Here you find 14 crystals of 5 elements with their formation energy and transverse speed of sound, each calculated with PET-MAD-S 1.6 in UPET.

| crystal | formation energy (eV/atom) | transverse speed of sound (km/s) |
|---|---|---|
| Y2Sc4AlGaN8 (P1) | -1.719 | 4.9 |
| YSc4AlIn2N8 (C2/m) | -1.443 | 4.6 |
| Na2LiSc3N3Cl3 (Cm) | -1.822 | 3.9 |
| Li2LaYCu4P4 (P-3m1) | -0.909 | 3.0 |
| HfSi2Ge2SnN8 (Pm) | -0.682 | 2.6 |
| Mg2Zn2TeSeS2 (Pm) | -1.120 | 2.4 |
| BaSrCu2S2F2 (P4mm) | -2.325 | 2.4 |
| Zn2AlAgSeS3 (Cm) | -0.919 | 2.4 |
| Cs4Ca4SbAs2P (I4mm) | -1.032 | 1.8 |
| Mg2ZnHgTe3S (Pmm2) | -0.811 | 1.8 |
| ZnCd3Te2SeS (Cm) | -0.672 | 1.8 |
| Mg2Zn3Cd2HgTe8 (Cm) | -0.657 | 1.7 |
| ZnCd2HgTe2Se2 (Pc) | -0.574 | 1.6 |
| Mg2ZnCd2Hg3Te8 (Cm) | -0.566 | 1.5 |

As the transverse speed of sound rises, the formation energy tends to fall. Compare HfSi2Ge2SnN8 and Cs4Ca4SbAs2P: the transverse speed of sound is 2.6 km/s for HfSi2Ge2SnN8 and 1.8 km/s for Cs4Ca4SbAs2P, while the formation energy is -0.682 eV/atom and -1.032 eV/atom. So HfSi2Ge2SnN8 has the higher transverse speed of sound but a higher formation energy. Another exception appears for YSc4AlIn2N8 and BaSrCu2S2F2. The transverse speed of sound of YSc4AlIn2N8 is higher than that of BaSrCu2S2F2, at 4.6 km/s versus 2.4 km/s, but YSc4AlIn2N8 has a higher formation energy: -1.443 eV/atom compared with -2.325 eV/atom. The formation energy is highest for Mg2ZnCd2Hg3Te8, at -0.566 eV/atom, and lowest for BaSrCu2S2F2, at -2.325 eV/atom.